### Effective hole mass and minimum direct gap for crystals that contain tellurium

Calculations with PBE+D4 in CP2K provided the effective hole mass and minimum direct gap for the 11 crystals that contain tellurium in the following table.

| crystal | structure | hole mass (mₑ) | minimum direct gap (eV) |
|---|---|---|---|
| Ga2TeSe | P-3m1 | 0.103 | 0.3 |
| Ga4TeSeS2 | R3m | 0.257 | 0.3 |
| ZnCd3Te2Se2 | Pm | 0.158 | 0.4 |
| Zn3CdHgTe5 | Cm | 0.120 | 0.5 |
| ZnCdTeSe | Pmm2 | 0.160 | 0.6 |
| CdTe | wurtzite | 0.175 | 0.7 |
| Na4SrTe2F2 | P4/mmm | 0.989 | 0.7 |
| MgZn3CdTe5 | R3m | 0.261 | 0.9 |
| Sb4TeSeS2I4 | Pm | 1.730 | 1.1 |
| Al4TeSeS2 | R3m | 0.308 | 1.1 |
| Li2Te | antifluorite | 0.456 | 3.3 |

Crystals with a larger effective hole mass mostly have a larger minimum direct gap as well. One case against the tendency: Ga4TeSeS2, with a larger effective hole mass than Zn3CdHgTe5 (0.257 mₑ against 0.120 mₑ), has a minimum direct gap of 0.3 eV, which is smaller than the 0.5 eV of Zn3CdHgTe5. At 1.730 mₑ, the effective hole mass of Sb4TeSeS2I4 is the largest in the table, while Ga2TeSe has the smallest, 0.103 mₑ.